Density of states near the Fermi level, band gap and volume per atom for crystals that contain hydrogen

Below are the density of states near the Fermi level, band gap and volume per atom of 11 crystals that contain hydrogen. These were computed, not measured. We used PBE as run in the unnamed plane-wave code.

| crystal | structure | DOS within 0.2 eV of the Fermi level (states/eV per atom) | band gap (eV) | volume per atom (Å³) |
|---|---|---|---|---|
| Ag2HN | R3m | 0.20 | 0.000 | 13.802 |
| LiTiPbH6 | F-43m | 0.42 | 0.000 | 11.610 |
| NaMn2HO5 | Cm | 0.14 | 0.000 | 11.582 |
| CuBiH4 | Cmmm | 0.19 | 0.000 | 11.557 |
| V2H | C2/m | 0.73 | 0.000 | 9.644 |
| ZrH2 | fluorite | 0.47 | 0.000 | 9.261 |
| HfPbH6 | R-3m | 0.14 | 0.000 | 9.169 |
| Cu2H | C2/m | 0.17 | 0.000 | 8.864 |
| VH | rock salt | 0.80 | 0.000 | 7.666 |
| CaHfH6 | R-3m | 0.05 | 0.000 | 7.634 |
| TiH2 | fluorite | 0.58 | 0.000 | 7.209 |

- Ag2HN had the largest volume per atom in the table, 13.802 Å³. TiH2 had the smallest, 7.209 Å³.
- No clear pattern connected volume per atom with density of states near the Fermi level among these crystals.
- A similar volume per atom did not mean a similar density of states near the Fermi level. VH and CaHfH6 had volume per atom values of 7.666 Å³ and 7.634 Å³, but density of states near the Fermi level values of 0.80 states/eV per atom and 0.05 states/eV per atom.

Calculated with PBE, band gaps are usually too small compared with measurement. Volumes from PBE are usually slightly above measured ones, which makes densities slightly low.